**Comparing krypton interstitials by gap between filled and empty levels and maximum shift of a host atom**

Here are 7 krypton interstitials, each with its gap between filled and empty levels and maximum shift of a host atom as calculated using PBEsol in VASP.

| crystal | crystal structure | defect | gap between filled and empty levels (eV) | max. shift of a host atom (Å) |
|---|---|---|---|---|
| ZrO2 | Ccce | Kr interstitial, +2% biaxial strain in the (110) plane, cell of 25 atoms | 3.309 | 1.970 |
| GaAlAs2 | Cm | Kr interstitial, cell of 25 atoms | 0.000 | 1.513 |
| GaInN2 | I-42d | Kr interstitial, cell of 33 atoms | 0.000 | 1.426 |
| Si5GeN8 | Pm | Kr interstitial, cell of 29 atoms | 3.951 | 0.222 |
| MgCd4Te4Se | Cm | Kr interstitial, cell of 31 atoms | 0.785 | 1.707 |
| Sr6BiSbN2 | Fm-3m | Kr interstitial, cell of 31 atoms | 0.000 | 0.600 |
| LaCeCl6 | P-6 | Kr interstitial, cell of 25 atoms | 0.000 | 0.334 |

Plotting the gap between filled and empty levels against the maximum shift of a host atom for these crystals would give a scatter with no clear trend. The 3 crystals that contain nitrogen have a mean maximum shift of a host atom of 0.749 Å, against 1.381 Å for the rest.